# Worked example: formation energy and minimum optical phonon frequency of crystals of space group R-3m that contain carbon

The following table collects the formation energy and minimum optical phonon frequency for 7 crystals of space group R-3m that contain carbon. Every entry comes from a calculation with SevenNet-l3i5 in SevenNet.

| crystal | formation energy (eV/atom) | min. optical phonon at Γ (cm⁻¹) |
|---|---|---|
| Al4C3 | -0.1643 | 168.22 |
| TiCrC2 | -0.4099 | 135.94 |
| Ta8C5 | -0.5995 | 104.32 |
| TaCrC2 | -0.2254 | 81.13 |
| Zr3Hf2CN4 | -1.6159 | 80.36 |
| Ta4VC5 | -0.5879 | 77.36 |
| CrMoC2 | 0.1574 | -157.46 |

Reading down the minimum optical phonon frequency column, Al4C3 has the highest value at 168.22 cm⁻¹, and CrMoC2 has the lowest at -157.46 cm⁻¹. If we sort the crystals by minimum optical phonon frequency, the formation energy values come out in no recognisable order. Compare TaCrC2 and Zr3Hf2CN4. Their minimum optical phonon frequency is nearly the same (81.13 cm⁻¹ and 80.36 cm⁻¹), but their formation energy differs clearly: -0.2254 eV/atom against -1.6159 eV/atom.

Before going on, check the phonon frequencies for negative values. A negative value here means the frequency is imaginary, and that in turn means the structure is not stable in this form.